**Crystals of three elements: calculated volume per atom, elastic constant C13 and maximum zone-centre phonon frequency without LO shift**

I calculated the volume per atom, elastic constant C13 and maximum zone-centre phonon frequency without LO shift of 17 crystals of three elements with PBEsol in CP2K and list the results in the table below.

| crystal | structure | volume per atom (Å³) | C13 (GPa) | max. phonon at Γ, no LO shift (cm⁻¹) |
|---|---|---|---|---|
| Tl3IBr2 | P-6m2 | 37.23 | 18 | 107.6 |
| Pb2SbI | P3m1 | 41.41 | 17 | 115.9 |
| K5Sr2Bi3 | I4/mmm | 43.88 | 9 | 126.3 |
| Sc2GeTe4 | I-4m2 | 28.52 | 13 | 224.5 |
| Lu2AgGe2 | P4/mbm | 20.09 | 64 | 231.4 |
| Hg4Se3S | P3m1 | 28.60 | 37 | 246.8 |
| In2AsP | P-4m2 | 27.31 | 47 | 293.4 |
| AlGaSe3 | R-3 | 21.33 | 42 | 311.8 |
| BaHgF4 | R-3m | 17.15 | 62 | 325.0 |
| AlInSe3 | P6_3/mmc | 24.55 | 36 | 354.6 |
| Hf2P2S | P-3m1 | 18.41 | 55 | 358.0 |
| Al2NiRu | P4/mmm | 12.66 | 124 | 386.3 |
| Al2CoRu | P4/mmm | 12.43 | 141 | 387.2 |
| NiRuSi4 | P4/mmm | 14.02 | 151 | 397.6 |
| ScInN2 | P4/mmm | 12.05 | 126 | 511.4 |
| RuBiO3 | R3c | 12.08 | 123 | 556.5 |
| Al3InO6 | R-3 | 10.65 | 72 | 675.4 |

As a rule, though not without exceptions, the crystals with a higher elastic constant C13 are those whose volume per atom is smaller. Compare NiRuSi4 and Al3InO6. The elastic constant C13 of NiRuSi4 is higher (151 GPa against 72 GPa), but its volume per atom is larger (14.02 Å³ against 10.65 Å³), contrary to the tendency. I find the highest elastic constant C13 for NiRuSi4 and the lowest for K5Sr2Bi3, at 151 GPa and 9 GPa respectively. The mean elastic constant C13 is 135 GPa for the 4 crystals that contain ruthenium and 46 GPa for those that do not.